For 10 crystals that contain indium, the minimum optical phonon frequency, mean nearest-neighbour distance and lattice thermal conductivity at 300 K were calculated at the PBEsol level in the unnamed code. The results are tabulated below.

```
crystal      structure  min. optical phonon at Γ (cm⁻¹)  mean nearest-neighbour distance (Å)  lattice thermal conductivity at 300 K (W/(m K))
AlIn2Sb3          P3m1                            30.08                               2.7394                                             10.6
AlGaIn2Sb4       P-4m2                            37.98                               2.7083                                             11.4
In4SbAs3          Amm2                            32.85                               2.6576                                             10.9
In6Sb2AsP3        P3m1                            24.12                               2.6070                                              8.3
Ga3InSb2As2       P3m1                            35.55                               2.5569                                             14.7
GaIn2As3         I-4m2                            48.42                               2.5533                                             14.8
Ga2In3As5         Imm2                            46.04                               2.5101                                             13.5
Ga4In3As7          R3m                            28.15                               2.4881                                             13.4
Al3Ga2InAs6       P3m1                            34.02                               2.4705                                             18.7
Ga3In2N5           R3m                            57.69                               1.9914                                             53.2
```

As a rule, where the lattice thermal conductivity at 300 K was higher, the mean nearest-neighbour distance was smaller. Against the tendency, AlGaIn2Sb4 shows a higher lattice thermal conductivity at 300 K than In6Sb2AsP3 (11.4 W/(m K) vs. 8.3 W/(m K)), while its mean nearest-neighbour distance is larger (2.7083 Å vs. 2.6070 Å). Of all entries, AlIn2Sb3 had the largest mean nearest-neighbour distance (2.7394 Å) and Ga3In2N5 the smallest (1.9914 Å). Calculations of this kind did not show whether all of these crystals could be synthesised, and some were known only as hypothetical structures.